### Table of maximum atomic spin moment and outward shift of the neighbours for point defects in crystals that contain molybdenum

The table lists the maximum atomic spin moment and outward shift of the neighbours of 9 point defects in crystals that contain molybdenum. All values were calculated with rev-vdW-DF2 in VASP 6.6.1.

```
crystal     crystal structure                                                                                    defect  max. spin moment of an atom (μB)  mean outward shift of neighbours (Å)
MoSeS                   P-3m1              Mo-on-S antisite, +3.6% biaxial strain in the (0001) plane, cell of 24 atoms                              1.19                                 -0.20
Mo2Te2SeS                P3m1                                         Mo-on-Te antisite (site 1 of 2), cell of 24 atoms                              1.36                                 -0.08
VMoTe4                  P-6m2                                                               V vacancy, cell of 23 atoms                              0.00                                  0.03
MoS2                      R3m  Mo-on-S antisite (site 2 of 2), −1% biaxial strain in the (0001) plane, cell of 36 atoms                              1.47                                  0.00
Mo2TeSe2S                P3m1                                                        Mo-on-S antisite, cell of 24 atoms                              1.57                                 -0.08
Mo4TeSe4S3               P3m1                                          Mo-on-S antisite (site 1 of 3), cell of 36 atoms                              1.31                                 -0.23
WMo3Te6Se2               P3m1                                          W-on-Te antisite (site 5 of 6), cell of 36 atoms                              0.03                                 -0.17
WMo3Te8                  Pmm2                                         Mo-on-Te antisite (site 3 of 4), cell of 24 atoms                              0.00                                 -0.19
W3MoSe8                  Pmm2                                         Mo-on-Se antisite (site 1 of 4), cell of 24 atoms                              1.45                                 -0.09
```

No clear tendency connects the maximum atomic spin moment with the outward shift of the neighbours in these crystals. The outward shift of the neighbours ranges from -0.23 Å for the Mo-on-S antisite in Mo4TeSe4S3 to 0.03 Å for the V vacancy in VMoTe4.